The table below lists the volume per atom, band gap and effective electron mass of 12 crystals that contain carbon, all calculated with SCAN in GPAW 26.7.0.

```
crystal            volume per atom (Å³)  band gap (eV)  electron mass (mₑ)
GeC (zinc blende)                11.979          1.884                0.31
KCNO (R3m)                       19.329          4.850                0.66
GeC (P6_3mc)                     11.958          2.409                0.32
Cs2PtC2 (P-3m1)                  28.888          1.299                0.31
CO2 (P4_12_12)                    7.455          7.492                0.90
SiC (zinc blende)                10.367          1.710                0.29
GeSiC2 (R3m)                     11.611          0.584                0.30
KAsCO (R3m)                      26.918          3.172                0.69
SiC (wurtzite)                   10.371          2.656                0.35
SnC (zinc blende)                15.996          0.934                0.08
CaC2 (I4/mmm)                    15.847          1.650                0.45
GeC3O8 (C2)                       8.746          4.932                0.88
```

As a rough rule in this table, the band gap is larger for crystals whose effective electron mass is larger, although not every pair follows it. One pair that goes against the trend is Cs2PtC2 and SiC (zinc blende). The effective electron mass is 0.31 mₑ for Cs2PtC2 and 0.29 mₑ for SiC (zinc blende), while the band gap is 1.299 eV and 1.710 eV, so the band gap of Cs2PtC2 is smaller despite its larger effective electron mass. For the 4 crystals that contain oxygen, the mean band gap is 5.112 eV. The rest of the table averages 1.641 eV.